The table below covers 15 crystals of three elements. Its columns give the mean nearest-neighbour distance, minimum optical phonon frequency and maximum zone-centre phonon frequency without LO shift. None of these values was measured. They come from MACE-MPA-0 calculations in MACE 0.3.16.

```
crystal,mean nearest-neighbour distance (Å),min. optical phonon at Γ (cm⁻¹),"max. phonon at Γ, no LO shift (cm⁻¹)"
CaSeO4 (Cmcm),1.79,54,838.95
ScBAs2 (Cm),2.22,57,809.96
La4Si3O12 (R-3),1.92,-131,798.95
YAl3N4 (R-3m),2.12,113,733.43
ZrTa2B3 (P-3m1),2.33,121,600.93
LuScO3 (R3m),2.10,110,566.09
NaTe2O6 (Fd-3m),2.13,-48,515.52
InAu3O2 (Pmma),2.10,-40,479.95
Mn3CoB2 (Fmm2),2.12,165,467.53
Al3CuRu (I4mm),2.57,122,386.03
PdPtSi2 (Cc),2.44,45,350.16
Al3In3Ni4 (P2/m),2.47,58,338.26
ZrNbMo2 (Heusler),2.85,144,191.76
GaAu5P (P4/mmm),2.72,24,155.54
Zn2SbBr (R-3m),2.81,-57,134.03
```

The mean nearest-neighbour distance spans a range from 1.79 Å for CaSeO4 to 2.85 Å for ZrNbMo2. In most cases a larger mean nearest-neighbour distance goes with a lower maximum zone-centre phonon frequency without LO shift. ScBAs2 and InAu3O2 break the pattern. ScBAs2 has the larger mean nearest-neighbour distance, at 2.22 Å against 2.10 Å. Its maximum zone-centre phonon frequency without LO shift, 809.96 cm⁻¹, is higher than the 479.95 cm⁻¹ of InAu3O2.

A quick word on the phonon table. Negative entries are not real negative frequencies. They mark imaginary ones, and those show that this form of the structure is not stable.